**Calculated density of states near the Fermi level, degree of spin polarisation near the Fermi level and maximum atomic spin moment of crystals of space group R3m**

I calculated the density of states near the Fermi level, degree of spin polarisation near the Fermi level and maximum atomic spin moment of 13 crystals of space group R3m with PBEsol, using VASP, and collect the results in the table below. The crystal structures were relaxed beforehand with PBE.

```
crystal     DOS within 0.2 eV of the Fermi level (states/eV per atom)  degree of spin polarisation (%)  max. spin moment of an atom (μB)
Co3Ni2Pd2                                                       1.349                               73                             1.812
Co3Ni2Pt3                                                       1.249                               66                             1.937
CdNiSe2                                                         0.878                               25                             0.569
CoCu3N                                                          0.729                               16                             0.449
LiMnO2                                                          0.706                               73                             3.621
Al3CoN                                                          0.687                               27                             0.469
RuBiO3                                                          0.668                                2                             0.226
Ti4CrFe2Ir                                                      0.621                               27                             0.334
VBiO3                                                           0.610                               97                             1.760
AlInCuO4                                                        0.412                               81                             0.606
Mn2CoAgSb2                                                      0.337                               70                             3.808
Mn2CoAuSb2                                                      0.329                               75                             3.795
Mn2CoCuSb2                                                      0.284                               97                             3.718
```

The maximum atomic spin moment and the degree of spin polarisation near the Fermi level broadly go together in this table. A larger maximum atomic spin moment usually comes with a higher degree of spin polarisation near the Fermi level. An exception is Mn2CoAgSb2: its maximum atomic spin moment of 3.808 μB is larger than that of VBiO3 (1.760 μB), but its degree of spin polarisation near the Fermi level is lower, 70 % compared with 97 %. A further exception is found for Co3Ni2Pt3 and AlInCuO4: Co3Ni2Pt3 has the larger maximum atomic spin moment (1.937 μB against 0.606 μB), yet its degree of spin polarisation near the Fermi level of 66 % is lower than the 81 % of AlInCuO4. Of the crystals in the table, 4 contain manganese. Their maximum atomic spin moment averages 3.736 μB, against 0.907 μB for all others. Along Mn2CoCuSb2 3.718 μB, Mn2CoAgSb2 3.808 μB, Mn2CoAuSb2 3.795 μB, where one element descends its group, the maximum atomic spin moment follows no single direction. The calculated maximum atomic spin moment is smallest for RuBiO3, with 0.226 μB, and largest for Mn2CoAgSb2, with 3.808 μB.